# Phosphorus-doped crystals: calculated distance to the site's neighbours, maximum gap near the Fermi level and change in volume per atom

We compute the distance to the site's neighbours, maximum gap near the Fermi level and change in volume per atom of 8 phosphorus-doped crystals with r2SCAN, using the unnamed plane-wave code, and collect the results in the table below.

```
crystal   crystal structure                     defect  mean distance to neighbours (Å)  max. gap near the Fermi level (eV)  change in volume (%)
CsFeS2                 Immm  P-doped, cell of 32 atoms                            2.176                                0.67                -0.077
Sr2TiO4              I4/mmm  P-doped, cell of 35 atoms                            2.391                                1.10                 6.107
CaTiGeO5               C2/c  P-doped, cell of 32 atoms                            2.164                                1.21                 4.079
ZrO2               I4_1/amd  P-doped, cell of 30 atoms                            2.524                                1.21                 2.838
HfSiC2                 P3m1  P-doped, cell of 36 atoms                            2.418                                1.36                 2.966
Mg3N2              P6_3/mmc  P-doped, cell of 70 atoms                            2.471                                1.94                 1.983
SrS               rock salt  P-doped, cell of 54 atoms                            3.066                                2.25                 0.381
Y2O3                  P-3m1  P-doped, cell of 45 atoms                            2.727                                2.55                 3.077
```

A larger maximum gap near the Fermi level mostly goes with a larger distance to the site's neighbours in this set. The trend does not hold for P-doped CaTiGeO5 and P-doped Sr2TiO4. Although the maximum gap near the Fermi level of P-doped CaTiGeO5 is larger (1.21 eV against 1.10 eV), its distance to the site's neighbours is smaller (2.164 Å against 2.391 Å). The table spans maximum gap near the Fermi level values between 0.67 eV, for P-doped CsFeS2, and 2.55 eV, for P-doped Y2O3.